Table of calculated distance to the site's neighbours and maximum atomic spin moment for point defects in crystals that contain iridium

Listed below are 18 point defects in crystals that contain iridium together with their distance to the site's neighbours and maximum atomic spin moment. Each value is the result of a PBEsol calculation performed in VASP.

```
crystal      crystal structure                                             defect  mean distance to neighbours (Å)  max. spin moment of an atom (μB)
ScIr2              cubic Laves                         Gd-doped, cell of 24 atoms                           3.1194                             6.782
Al2CoIr                 P4/mmm                                           6.25% Ga                           2.6978                             0.242
PtIr6                     Immm                                             25% Co                           2.6886                             1.366
Ir                         fcc                         Fe-doped, cell of 27 atoms                           2.6823                             2.127
IrRu                   WC type                                           8.33% Fe                           2.6712                             2.258
Al2Co3Ir3                P-6m2                                           11.1% Ni                           2.6151                             1.019
Al4CoCu2Ir                P4mm                                           12.5% Ge                           2.6010                             0.301
Al3CoCuIr                 P4mm                         Ga-doped, cell of 24 atoms                           2.5853                             0.380
Co5Ir3                    Fmm2  8.33% Au, −3.6% biaxial strain in the (100) plane                           2.5789                             1.506
Al5Co2Ni2Ir                R3m                                              5% Sn                           2.5617                             0.427
Co7Ir3                    P3m1                                           14.3% Ni                           2.5599                             1.679
NiIrGe                  P4/nmm                                             25% Co                           2.5551                             0.983
Co2Ir                    P-3m1   25% Ni, −0.8% biaxial strain in the (0001) plane                           2.5550                             1.687
Al4RhIr                 P4/mmm                         Mn-doped, cell of 24 atoms                           2.5412                             0.692
AlIr                 CsCl type                         Co-doped, cell of 32 atoms                           2.5274                             0.803
Co2NiIr                   P3m1                                             25% Fe                           2.5227                             2.396
SmScIr4                  F-43m                                             25% Fe                           2.5210                             5.220
Na2IrO3                   C2/m                                           16.7% Al                           1.9685                             0.670
```

In this table, the maximum atomic spin moment shows no clear dependence on the distance to the site's neighbours. Co-doped AlIr and SmScIr4 with 25% Fe differ little in distance to the site's neighbours, with 2.5274 Å and 2.5210 Å respectively, but considerably in maximum atomic spin moment, with 0.803 μB and 5.220 μB. The mean maximum atomic spin moment is 0.552 μB for the 7 crystals that contain aluminium and 2.425 μB for all other crystals in the table.